Calculated band gap and electron affinity for films with (110) faces that contain carbon

For 7 films with (110) faces that contain carbon, the table reports the band gap and electron affinity. These are calculated values: GPAW was used with HSE06@PBE throughout. The crystal structures had been relaxed with PBE before these calculations were made.

| crystal | crystal structure | film | band gap (eV) | electron affinity (eV) |
|---|---|---|---|---|
| NaC(110) | I4_1/acd | 4.8 Å | 4.78 | 0.8 |
| GeSiC2(110) | I-42d | 9.5 Å, H-capped | 3.09 | 2.3 |
| SiC(110) | zinc blende | 9.3 Å, H-capped | 2.99 | 2.7 |
| SnC(110) | zinc blende | 7.2 Å, H-capped | 2.86 | 2.2 |
| SiSnC2(110) | I-42d | 10.1 Å | 1.22 | 4.4 |
| Si3GeC2(110) | C222_1 | 13.7 Å | 1.17 | 3.9 |
| HfC(110) | zinc blende | 7.1 Å | 1.03 | 2.7 |

SiSnC2(110) has the largest electron affinity in this set, 4.4 eV, while NaC(110) has the smallest, 0.8 eV. As a general tendency, the electron affinity is smaller where the band gap is larger. Not every pair follows the trend. SiSnC2(110), whose band gap is larger than that of HfC(110) (1.22 eV versus 1.03 eV), has an electron affinity of 4.4 eV, which is larger than the 2.7 eV found for HfC(110). The mean electron affinity is 3.3 eV for the 4 crystals that contain silicon and 1.9 eV for all the others.